The table below lists the formation energy and volume per atom of 12 crystals of space group Cm that contain phosphorus, calculated with PBEsol in VASP. Unlike the other columns, the mean atomic mass was not calculated but taken from the formula.

```
crystal      formation energy (eV/atom)  mean atomic mass (u)  volume per atom (Å³)
Al3Ga3PN5                        -0.795                  32.6                 12.26
InB2PN2                          -0.175                  32.6                 14.99
AlGa5P3N3                        -0.432                  42.5                 15.09
AlGa2P3                          -0.459                  43.2                 20.23
Al5GaAs4P2                       -0.451                  47.2                 22.02
Al3As2P                          -0.476                  43.6                 22.06
Al3Ga2In3P8                      -0.373                  50.8                 22.07
Au5PS4Cl2                        -0.059                 101.2                 22.09
Al5InAs5P                        -0.411                  54.6                 23.25
AlIn2P3                          -0.307                  58.3                 23.60
AlIn3As2P2                       -0.260                  72.9                 25.33
In2CdSnAs3P                      -0.139                  89.6                 27.38
```

The formation energy ranges from -0.795 eV/atom for Al3Ga3PN5 to -0.059 eV/atom for Au5PS4Cl2. Looking down the columns, the crystals with the higher mean atomic mass usually also have the higher formation energy.

Al5GaAs4P2 and InB2PN2 go against this. The mean atomic mass of Al5GaAs4P2 is higher (47.2 u against 32.6 u), but its formation energy is lower than that of InB2PN2 (-0.451 eV/atom against -0.175 eV/atom). The 9 crystals that contain aluminium have a mean formation energy of -0.440 eV/atom, the others one of -0.124 eV/atom.